For 12 crystals of three elements, we calculated the formation energy, minimum direct gap and effective hole mass with r2SCAN+D3(BJ) as implemented in the unnamed plane-wave code.

| crystal | formation energy (eV/atom) | minimum direct gap (eV) | hole mass (mₑ) |
|---|---|---|---|
| V2Pd3S8 (P-3m1) | -0.724 | 1.5 | 1.105 |
| NbAsS4 (I-4) | -0.486 | 0.5 | 0.449 |
| Zr3HfSe12 (Cm) | -1.232 | 0.9 | 0.561 |
| Sb4Se3S3 (P2/m) | -0.282 | 0.3 | 0.448 |
| PTeI (P3m1) | -0.052 | 1.0 | 0.425 |
| Mg2V2O7 (C2/m) | -2.773 | 3.1 | 2.212 |
| Ga7As6P (R3) | -0.456 | 1.3 | 0.145 |
| NbBiC2 (P6_3mc) | 0.676 | 1.4 | 0.438 |
| Ba3MoO6 (C2/m) | -2.830 | 2.8 | 1.832 |
| Mo2TeS3 (Pmn2_1) | -0.855 | 1.3 | 0.939 |
| Si7SnC8 (P3m1) | -0.160 | 2.9 | 0.610 |
| MgHg4S5 (I-4m2) | -0.552 | 0.4 | 0.178 |

Across the table, the formation energy spans from -2.830 eV/atom for Ba3MoO6 up to 0.676 eV/atom for NbBiC2. Crystals with a larger effective hole mass tend to have a lower formation energy. The tendency does not hold for Si7SnC8 and MgHg4S5. Although Si7SnC8 has a larger effective hole mass, 0.610 mₑ compared with 0.178 mₑ, its formation energy of -0.160 eV/atom is higher than the -0.552 eV/atom of MgHg4S5.